Germanium vacancies: outward shift of the neighbours, defect formation energy and maximum shift of a host atom

This table gives 12 germanium vacancies with their outward shift of the neighbours, defect formation energy and maximum shift of a host atom, calculated in SevenNet with SevenNet-0.

| crystal | crystal structure | defect | mean outward shift of neighbours (Å) | defect formation energy (eV) | max. shift of a host atom (Å) |
|---|---|---|---|---|---|
| Si3Ge2 | R3m | Ge vacancy (site 4 of 4), cell of 29 atoms | −0.635 | 1.56 | 2.181 |
| GeO2 | P3_221 | Ge vacancy, cell of 26 atoms | −0.186 | 6.82 | 0.612 |
| SiGe2Sn | R3m | Ge vacancy (next to 1 Si and 3 Sn), cell of 27 atoms | −0.412 | 0.53 | 0.462 |
| Si4Ge7Sn | P3m1 | Ge vacancy (site 2 of 7), cell of 35 atoms | −0.396 | 0.35 | 0.446 |
| SiGe3Sn2 | P3m1 | Ge vacancy (next to 1 Ge and 3 Sn), cell of 23 atoms | −0.376 | 0.55 | 0.392 |
| Ge | P6_3/mmc | Ge vacancy (site 2 of 2), cell of 31 atoms | −0.295 | 1.08 | 0.334 |
| Si3Ge | R3 | Ge vacancy (site 2 of 3), cell of 23 atoms | −0.197 | 2.24 | 0.313 |
| Ge3N4 | P31c | Ge vacancy (site 2 of 2), cell of 27 atoms | −0.029 | 8.32 | 0.265 |
| Si11Ge | P3m1 | Ge vacancy, cell of 47 atoms | −0.244 | 2.36 | 0.263 |
| MgGeO3 | R32 | Ge vacancy, cell of 39 atoms | 0.207 | 9.78 | 0.263 |
| NiPdSiGe | P2_1/m | Ge vacancy, cell of 31 atoms | −0.035 | 1.21 | 0.260 |
| Si3Ge3N8 | C2 | Ge vacancy (site 2 of 2), cell of 27 atoms | 0.121 | 8.31 | 0.207 |

Maximum shift of a host atom tends to be smaller where outward shift of the neighbours is larger. One exception: the outward shift of the neighbours of the Ge vacancy in GeO2 is larger than that of the Ge vacancy in SiGe3Sn2, −0.186 Å against −0.376 Å, yet its maximum shift of a host atom, 0.612 Å, is larger than 0.392 Å. Maximum shift of a host atom spans from 0.207 Å for the Ge vacancy in Si3Ge3N8 to 2.181 Å for the Ge vacancy in Si3Ge2. The defects are neutral. Their energies are for atoms exchanged with the pure elements.